## Mean nearest-neighbour distance, formation energy and effective electron mass of crystals that contain antimony

This table gives calculated mean nearest-neighbour distance, formation energy and effective electron mass for 15 crystals that contain antimony. The method is PBE+D3(BJ), and the calculations were done in VASP. Unlike the other columns, the mean atomic mass needs no calculation. The formula fixes it.

```
crystal       structure  mean nearest-neighbour distance (Å)  formation energy (eV/atom)  electron mass (mₑ)  mean atomic mass (u)
Sb2TeSeS           P2/m                               2.7956                      -0.203               0.121                    96
Nb2BiSbCl16          C2                               2.3851                      -1.211               2.367                    54
Al2SbAs          Pmc2_1                               2.5112                      -0.218               0.167                    63
BiSbSe2I2        Pmc2_1                               2.8686                      -0.527               0.262                   124
Bi3SbTe3SeS2         Cm                               2.8354                      -0.267               0.152                   127
MgSbSe3             R-3                               2.5631                      -0.476               0.496                    77
ScSb3Te5Se           Cm                               2.8637                      -0.376               0.237                   113
CuSbCl4            C2/m                               2.5826                      -0.689               0.707                    55
TaSbCl8              P2                               2.3681                      -1.242               2.256                    59
KNbSb2O6           P4mm                               2.0875                      -1.740               0.559                    47
InBi2SbS6           R3m                               2.7022                      -0.477               0.230                    85
CaSbSe3             R-3                               2.6036                      -0.759               0.611                    80
CuBiSbCl           P3m1                               2.5612                      -0.124               0.306                   107
Sb8SeS11             Pm                               2.5511                      -0.374               0.483                    70
SbI3Cl5F3            P1                               2.2469                      -1.006               1.713                    61
```

Among these crystals, Nb2BiSbCl16 has the largest effective electron mass (2.367 mₑ) and Sb2TeSeS the smallest effective electron mass (0.121 mₑ). Where the formation energy is higher, the effective electron mass is mostly smaller. Compare CuBiSbCl with Bi3SbTe3SeS2. With -0.124 eV/atom against -0.267 eV/atom, CuBiSbCl has the higher formation energy. Its effective electron mass, however, is larger, at 0.306 mₑ against 0.152 mₑ. Taken as a group, the 5 crystals that contain chlorine have a mean effective electron mass of 1.470 mₑ. The remaining crystals have a mean of 0.332 mₑ.